# Crystals that contain aluminium: birefringence and maximum zone-centre phonon frequency without LO shift

Below you'll find 19 crystals that contain aluminium with their birefringence and maximum zone-centre phonon frequency without LO shift. These are calculated values. The method was PBE, run in VASP.

```json
[
  {"crystal": "Mg2TaAlO6 (P4/mmm)", "birefringence, extraordinary less ordinary index": -0.0842, "max. phonon at Γ, no LO shift (cm⁻¹)": 820},
  {"crystal": "Al5InN6 (R32)", "birefringence, extraordinary less ordinary index": 0.1776, "max. phonon at Γ, no LO shift (cm⁻¹)": 786},
  {"crystal": "Sr2AlSbO6 (Fm-3m)", "birefringence, extraordinary less ordinary index": 0.0000, "max. phonon at Γ, no LO shift (cm⁻¹)": 780},
  {"crystal": "YAlO3 (P3m1)", "birefringence, extraordinary less ordinary index": -0.0996, "max. phonon at Γ, no LO shift (cm⁻¹)": 755},
  {"crystal": "Al3BN4 (P-43m)", "birefringence, extraordinary less ordinary index": 0.0000, "max. phonon at Γ, no LO shift (cm⁻¹)": 752},
  {"crystal": "LiAlO2 (R3m)", "birefringence, extraordinary less ordinary index": -0.0641, "max. phonon at Γ, no LO shift (cm⁻¹)": 751},
  {"crystal": "ZnAl2O4 (spinel)", "birefringence, extraordinary less ordinary index": 0.0000, "max. phonon at Γ, no LO shift (cm⁻¹)": 739},
  {"crystal": "LuYAl2O6 (R32)", "birefringence, extraordinary less ordinary index": -0.0443, "max. phonon at Γ, no LO shift (cm⁻¹)": 739},
  {"crystal": "AlCuO2 (R-3m)", "birefringence, extraordinary less ordinary index": -0.3076, "max. phonon at Γ, no LO shift (cm⁻¹)": 731},
  {"crystal": "LuAlO3 (R3c)", "birefringence, extraordinary less ordinary index": -0.0354, "max. phonon at Γ, no LO shift (cm⁻¹)": 715},
  {"crystal": "TaAlO4 (I-4m2)", "birefringence, extraordinary less ordinary index": 0.0095, "max. phonon at Γ, no LO shift (cm⁻¹)": 710},
  {"crystal": "YAlN2 (R3m)", "birefringence, extraordinary less ordinary index": -0.1875, "max. phonon at Γ, no LO shift (cm⁻¹)": 691},
  {"crystal": "AlF3 (R-3c)", "birefringence, extraordinary less ordinary index": 0.0007, "max. phonon at Γ, no LO shift (cm⁻¹)": 685},
  {"crystal": "AlF3 (ReO3 type)", "birefringence, extraordinary less ordinary index": 0.0000, "max. phonon at Γ, no LO shift (cm⁻¹)": 627},
  {"crystal": "Al5GaP6 (P3m1)", "birefringence, extraordinary less ordinary index": -0.0118, "max. phonon at Γ, no LO shift (cm⁻¹)": 469},
  {"crystal": "AlN (rock salt)", "birefringence, extraordinary less ordinary index": 0.0000, "max. phonon at Γ, no LO shift (cm⁻¹)": 441},
  {"crystal": "Al2CdS4 (spinel)", "birefringence, extraordinary less ordinary index": 0.0000, "max. phonon at Γ, no LO shift (cm⁻¹)": 414},
  {"crystal": "Al2AsP (P2_13)", "birefringence, extraordinary less ordinary index": 0.0000, "max. phonon at Γ, no LO shift (cm⁻¹)": 409},
  {"crystal": "Al2CdSe4 (spinel)", "birefringence, extraordinary less ordinary index": 0.0000, "max. phonon at Γ, no LO shift (cm⁻¹)": 354}
]
```

The highest birefringence belongs to Al5InN6, with 0.1776. The lowest belongs to AlCuO2, with -0.3076. There is no clear link between maximum zone-centre phonon frequency without LO shift and birefringence among these crystals. The 3 crystals that contain yttrium have a mean birefringence of -0.1105. The others average -0.0197. The maximum zone-centre phonon frequency without LO shift hardly differs between LuYAl2O6 and AlCuO2 (739 cm⁻¹ and 731 cm⁻¹). The birefringence does: -0.0443 for LuYAl2O6, -0.3076 for AlCuO2.